Crystals that contain oxygen: net spin moment per atom and band gap

Calculations with HSE06 in VASP provided the net spin moment per atom and band gap for the 11 crystals that contain oxygen in the following table. Geometries come from an earlier relaxation with PBE. The column of mean atomic mass derives from the chemical formula rather than from the calculations.

| crystal | structure | net moment per atom (μB) | band gap (eV) | mean atomic mass (u) |
|---|---|---|---|---|
| YCrO3 | R-3c | 0.0 | 4.5 | 37.78 |
| LaCrO3 | R-3c | 0.0 | 4.4 | 47.78 |
| RuBiO3 | R3m | 0.2 | 0.0 | 71.61 |
| Sr2TiRuO6 | I4/m | 0.2 | 0.0 | 42.02 |
| Y2TiNiO6 | P2_1/c | 0.2 | 4.2 | 38.04 |
| BaRuO3 | cubic perovskite | 0.4 | 0.0 | 57.28 |
| TiFeBi2O6 | Amm2 | 0.4 | 1.9 | 61.77 |
| CrGaO3 | R3c | 0.6 | 4.2 | 33.94 |
| MoO2 | fluorite | 0.7 | 2.6 | 42.65 |
| NiO | zinc blende | 1.0 | 0.0 | 37.35 |
| GdLuO3 | P3m1 | 1.4 | 5.5 | 76.04 |

The band gap and the net spin moment per atom show no clear relation in this table.